Computed volume per atom and formation energy for crystals that contain tin

For 13 crystals that contain tin, the volume per atom and formation energy have been calculated with rVV10, using the unnamed plane-wave code. The results are collected in the table below. The column for mean atomic mass requires no calculation, since it is determined by the formula. Whether every one of these crystals can be prepared is not shown by calculations of this kind, and some exist only on paper.

```
crystal             mean atomic mass (u)  volume per atom (Å³)  formation energy (eV/atom)
SrZrSnPbO6 (F-43m)                 60.07                  14.4                      -2.524
Sr2GeSnF8 (P4mm)                   43.21                  15.4                      -3.191
Cu3Sn5O8 (P4mm)                    57.01                  16.7                      -1.098
CdSn5O6 (Cmm2)                     66.83                  18.1                      -1.351
GeSn6C5 (P3m1)                     70.41                  18.7                       0.757
PtSn2Se2S4 (C2/m)                  79.85                  23.3                      -0.460
PtSnSe4 (P2/m)                    104.95                  24.2                      -0.350
NbSnTeSe3 (P3m1)                   96.02                  25.8                      -0.312
TiSn2Te2S4 (C2/m)                  74.30                  26.5                      -0.540
SnPbSeS (Pmc2_1)                  109.24                  28.0                      -0.575
SrSnTeSe2 (R3m)                    98.37                  31.0                      -0.776
Sn2TeSe (Pmc2_1)                  111.00                  31.7                      -0.361
GaSn2SbTe5 (P3m1)                 118.54                  32.3                      -0.199
```

- The largest volume per atom in the table belongs to GaSn2SbTe5 (32.3 Å³), the smallest to SrZrSnPbO6 (14.4 Å³).
- A larger volume per atom is, for the most part, accompanied by a higher mean atomic mass.
- TiSn2Te2S4 and PtSnSe4 form an exception: the larger volume per atom belongs to TiSn2Te2S4 (26.5 Å³, compared with 24.2 Å³), whereas its mean atomic mass (74.30 u) is lower than that of PtSnSe4 (104.95 u).
- For the 5 entries that contain tellurium, the mean volume per atom amounts to 29.5 Å³, as against 19.9 Å³ for the remainder.